Crystals that contain gold: density of states near the Fermi level and Fermi velocity

We run Elk 10.4.9 with WC on 11 crystals that contain gold and report their calculated density of states near the Fermi level and Fermi velocity in the table. The structures come from a prior relaxation with r2SCAN.

```
crystal                DOS within 0.2 eV of the Fermi level (states/eV per atom)  mean Fermi velocity (×10⁵ m/s)
NbAu2 (P6/mmm)                                                             0.322                            6.02
Ni2AuSn (F-43m)                                                            0.608                            5.92
AuPt (R-3m)                                                                0.611                            6.25
CuAuSnBi (P3m1)                                                            0.447                            8.06
Ni2AuBi (F-43m)                                                            0.860                            3.55
Ti3Au (Cu3Au type)                                                         1.638                            1.83
MgAuSb (half-Heusler)                                                      0.184                            7.11
LiZnAuSn (F-43m)                                                           0.248                           10.44
AuSn (NiAs type)                                                           0.328                           11.39
AuPd (R-3m)                                                                0.726                            4.75
ThAu2 (P6/mmm)                                                             0.622                            4.79
```

- The density of states near the Fermi level ranges from 0.184 states/eV per atom for MgAuSb to 1.638 states/eV per atom for Ti3Au.
- Where the density of states near the Fermi level is higher, the Fermi velocity is usually lower.
- An exception is AuSn, whose density of states near the Fermi level of 0.328 states/eV per atom is higher than that of MgAuSb (0.184 states/eV per atom), while its Fermi velocity, 11.39 ×10⁵ m/s, is higher than that of MgAuSb, 7.11 ×10⁵ m/s.
- Despite a similar density of states near the Fermi level, 0.322 states/eV per atom for NbAu2 and 0.328 states/eV per atom for AuSn, the two differ clearly in the Fermi velocity: 6.02 ×10⁵ m/s against 11.39 ×10⁵ m/s.